**Exercise: band gap on the k-point mesh and maximum atomic spin moment of crystals that contain fluorine**

This exercise uses calculated data for 10 crystals that contain fluorine. The table gives band gap on the k-point mesh and maximum atomic spin moment, obtained with r2SCAN in VASP 6.6.1. The geometries used here come from an earlier relaxation with PBE+U. Zero stands for any gap under 0.1 eV.

```
crystal             gap on the k-point mesh (eV)  max. spin moment of an atom (μB)
VNiAgF6 (P321)                              1.12                               1.9
RbScCoF6 (Imma)                             1.82                               2.8
BaCoCuF7 (C2)                               0.60                               3.2
Cr4Cd3O6F6 (I-43m)                          1.72                               3.0
CoHg2F6 (Pnnm)                              0.00                               2.8
SrFePdF6 (P-31c)                            0.00                               4.2
FeBF5 (P4/n)                                1.60                               3.7
Na2Ni2F7 (Imma)                             0.00                               1.9
MgNiCuF6 (P-31c)                            0.00                               1.8
Rb2NaCo2F7 (Fmmm)                           1.82                               2.7
```

For SrFePdF6 the maximum atomic spin moment is 4.2 μB, the largest value in the table. For MgNiCuF6 it is 1.8 μB, the smallest value. Does the maximum atomic spin moment follow the band gap on the k-point mesh? For these crystals, no clear pattern emerges. We now average the maximum atomic spin moment over two groups. For the 3 crystals that contain nickel, the mean is 1.9 μB. For all others it is 3.2 μB.